### Crystals of space group P6_3/mmc that contain nickel: lattice parameter a, Debye temperature and c-axis phonon-limited resistivity at 300 K

The table lists lattice parameter a, Debye temperature and c-axis phonon-limited resistivity at 300 K for 6 crystals of space group P6_3/mmc that contain nickel. All values were calculated with PBEsol in the unnamed code.

| crystal | a (Å) | elastic Debye temperature (K) | c-axis phonon-limited resistivity at 300 K (μΩ cm) |
|---|---|---|---|
| ZrInNi2 | 4.27 | 350.1 | 20.2 |
| ZrNi2Sn | 4.23 | 381.3 | 72.5 |
| ZrAlNi2 | 4.07 | 431.1 | 24.8 |
| NbNi3 | 5.07 | 480.4 | 31.8 |
| Ta2Al3Ni | 5.08 | 488.3 | 8.7 |
| Nb2Al3Ni | 5.11 | 577.8 | 9.5 |

The highest c-axis phonon-limited resistivity at 300 K is that of ZrNi2Sn, at 72.5 μΩ cm. The lowest c-axis phonon-limited resistivity at 300 K is that of Ta2Al3Ni, at 8.7 μΩ cm. Lattice parameter a and c-axis phonon-limited resistivity at 300 K tend to move in opposite directions. Where the lattice parameter a is larger, the c-axis phonon-limited resistivity at 300 K is mostly lower. ZrNi2Sn goes against this: its lattice parameter a is larger than that of ZrAlNi2 (4.23 Å against 4.07 Å), yet its c-axis phonon-limited resistivity at 300 K is higher (72.5 μΩ cm against 24.8 μΩ cm). Mean c-axis phonon-limited resistivity at 300 K: 14.3 μΩ cm for the 3 crystals that contain aluminium, 41.5 μΩ cm for the rest. ZrInNi2 and ZrNi2Sn have nearly the same lattice parameter a, 4.27 Å and 4.23 Å. Their c-axis phonon-limited resistivity at 300 K differs clearly: 20.2 μΩ cm for ZrInNi2, 72.5 μΩ cm for ZrNi2Sn.